For each of 7 crystals of space group P-4m2, the table gives the mean nearest-neighbour distance and maximum atomic spin moment as calculated with PBE in VASP.

| crystal | mean nearest-neighbour distance (Å) | max. spin moment of an atom (μB) |
|---|---|---|
| LaGdPt2Bi2 | 2.968 | 6.8 |
| MnCoNi3Pt3 | 2.592 | 3.7 |
| Mn3PdN | 2.107 | 3.2 |
| Fe2Ni3Pt3 | 2.606 | 3.1 |
| Mn3IrP | 2.337 | 3.0 |
| Mn3IrC | 2.069 | 2.3 |
| HfTi2TaO8 | 1.980 | 0.4 |

As a tendency, a larger mean nearest-neighbour distance goes with a larger maximum atomic spin moment. For Fe2Ni3Pt3 and MnCoNi3Pt3 the order is different: Fe2Ni3Pt3 has the larger mean nearest-neighbour distance (2.606 Å versus 2.592 Å), while its maximum atomic spin moment (3.1 μB) is smaller than that of MnCoNi3Pt3 (3.7 μB). The 3 crystals that contain platinum have a mean maximum atomic spin moment of 4.5 μB, against 2.2 μB for the others. The largest maximum atomic spin moment belongs to LaGdPt2Bi2 and the smallest maximum atomic spin moment to HfTi2TaO8.